Here are 6 sheets that contain selenium, with their band gap and ionisation energy as calculated with WC using PySCF 2.15.1. The atoms sit where a prior relaxation with PBE+D3(BJ) placed them.

| crystal | form | band gap (eV) | ionisation energy (eV) |
|---|---|---|---|
| PtSnSe4 | single layer | 0.842 | 5.44 |
| MoSe2 | 4 layers | 0.829 | 5.01 |
| TiSe2 | turned 180°, Se over Ti | 0.209 | 5.93 |
| WSe2 | 2 layers | 1.238 | 4.93 |
| HfSe2 | 2 layers | 0.482 | 5.63 |
| PtSe2 | parallel, Se over a deeper Se | 0.208 | 4.81 |

Whatever connection there may be between band gap and ionisation energy, it does not show up in these numbers. Looking at band gap alone, WSe2 leads with 1.238 eV, and PtSe2 trails with 0.208 eV.